# Results for crystals of space group Cm: minimum direct gaps

For 9 crystals of space group Cm, minimum direct gaps were calculated with PBE0 in PySCF. The table sums up what came out. The crystal structures had been relaxed beforehand with PBEsol. Keep in mind that the mean atomic mass is taken from the formula rather than calculated. Calculations like these do not tell us whether every one of these crystals can actually be made, and some exist only on paper.

```
crystal,mean atomic mass (u),minimum direct gap (eV)
Ge2Sn2Te3Se,106,1.091
GeSnTe2,112,1.119
SiSn,73,1.139
Cd2Sn2SeS3,80,1.664
InSbTe3,124,1.712
Al4Sb3As,69,2.119
Al3SbAsP,51,2.141
Si5Ge3,45,2.222
Al2AsP,40,3.134
```

In most cases a higher mean atomic mass goes along with a smaller minimum direct gap. InSbTe3 goes against this: its mean atomic mass is higher than that of Ge2Sn2Te3Se (124 u against 106 u), yet its minimum direct gap is larger (1.712 eV against 1.091 eV). For minimum direct gap, the range runs from 1.091 eV for Ge2Sn2Te3Se up to 3.134 eV for Al2AsP. The 4 crystals that contain tin have a mean minimum direct gap of 1.253 eV, against 2.266 eV for the rest.